This table gives calculated distance to the site's neighbours, density of states near the Fermi level and change in volume per atom of 19 point defects in crystals that contain gallium. The calculations were done with PBEsol in GPAW 26.7.0.

| crystal | crystal structure | defect | mean distance to neighbours (Å) | DOS within 0.4 eV of the Fermi level (states/eV per atom) | change in volume (%) |
|---|---|---|---|---|---|
| GaMo2C | P6_3/mmc | 25% Sn, +1.2% biaxial strain in the (0001) plane | 2.99 | 0.608 | 1.5 |
| Hf5Ga3 | P6_3/mcm | 8.33% Ge | 2.93 | 0.676 | −0.3 |
| Ga4In2Au3 | P-3m1 | 25% Zn | 2.87 | 0.322 | −1.8 |
| ZrGa3 | I4/mmm | Ta-doped, cell of 36 atoms | 2.87 | 0.277 | −1.0 |
| GaIn2Te2Se | P3m1 | Zn-doped, cell of 24 atoms | 2.81 | 0.378 | −1.0 |
| KGa2In2 | I4/mmm | 10% Al | 2.79 | 0.305 | 0.4 |
| Zr3Ga2 | P4/mbm | Si-doped, cell of 30 atoms | 2.77 | 0.997 | −0.6 |
| Ti5Ga3 | P6_3/mcm | 8.33% Zn | 2.76 | 1.012 | −0.2 |
| GaInSe2 | P4/mmm | 12.5% Si | 2.75 | 0.367 | 0.2 |
| MnGa | P4/mmm | 6.25% Mo, +1.5% biaxial strain in the (001) plane | 2.70 | 0.554 | 1.2 |
| Ga2Cu | P4/mmm | 25% Pt, −0.75% biaxial strain in the (001) plane | 2.68 | 0.262 | 1.1 |
| Li2GaAu | F-43m | Al-doped, cell of 32 atoms | 2.68 | 0.304 | 0.0 |
| AlGaAu | R-3m | Ag-doped, cell of 24 atoms | 2.62 | 0.281 | 0.0 |
| Ga2SbAs | R3m | Sn-doped, cell of 28 atoms | 2.58 | 0.126 | −0.1 |
| MnGaCo2 | Heusler | Cu-doped, cell of 32 atoms | 2.45 | 0.757 | 0.2 |
| Ga3Ir | P4_2/mnm | 12.5% Mn | 2.42 | 0.295 | −0.8 |
| GaB2As3 | P3m1 | 16.7% Si | 2.33 | 0.219 | −0.2 |
| Ti6AlGaC2 | P4/mmm | 4.17% Mg | 2.07 | 0.633 | 0.4 |
| BaGa2H2 | P-3m1 | Si-doped, cell of 30 atoms | 1.58 | 0.112 | −0.8 |

Knowing the change in volume per atom of a crystal in this table says little about its density of states near the Fermi level. At 1.5 %, the change in volume per atom of GaMo2C with 25% Sn is the largest in the table. At −1.8 %, that of Ga4In2Au3 with 25% Zn is the smallest.